**Values of volume per atom, effective hole mass, band gap and density calculated for crystals that contain arsenic**

For 12 crystals that contain arsenic, the volume per atom, effective hole mass, band gap and density were calculated with PBEsol. The calculations were performed with VASP, and the results are collected in the table.

| crystal | volume per atom (Å³) | hole mass (mₑ) | band gap (eV) | density (g/cm³) |
|---|---|---|---|---|
| Al2Ga3InAsN5 (P3) | 13.129 | 0.69 | 1.32 | 5.511 |
| Al4AsP3 (P6_3mc) | 21.045 | 0.39 | 1.62 | 2.720 |
| Al6Sb2AsP3 (Pm) | 23.544 | 0.27 | 0.58 | 3.369 |
| Al4InAs3P2 (R3m) | 22.863 | 0.25 | 0.68 | 3.700 |
| Mg2SiSnAs4 (I-4) | 25.432 | 0.22 | 1.02 | 4.041 |
| ScGaAsN (P3m1) | 17.866 | 0.21 | 0.45 | 4.731 |
| AlGa4AsP4 (Imm2) | 20.642 | 0.21 | 1.36 | 4.060 |
| Al2Ga4SbAs3P2 (Cm) | 22.788 | 0.19 | 0.42 | 4.502 |
| Al4Sb3As (R3m) | 27.697 | 0.18 | 0.39 | 4.108 |
| ZnBeSi2As4 (I-42m) | 19.987 | 0.18 | 0.41 | 4.468 |
| GaIn4AsP4 (Cm) | 24.761 | 0.10 | 0.39 | 4.881 |
| Ga8SbAs6P (Pmm2) | 23.014 | 0.06 | 0.31 | 5.231 |

Where the band gap is larger, the effective hole mass is mostly larger too. This trend is not followed by AlGa4AsP4 and Al6Sb2AsP3. For AlGa4AsP4, the band gap is 1.36 eV and the effective hole mass is 0.21 mₑ, while for Al6Sb2AsP3 they are 0.58 eV and 0.27 mₑ. Thus the band gap of AlGa4AsP4 is larger, but its effective hole mass is smaller.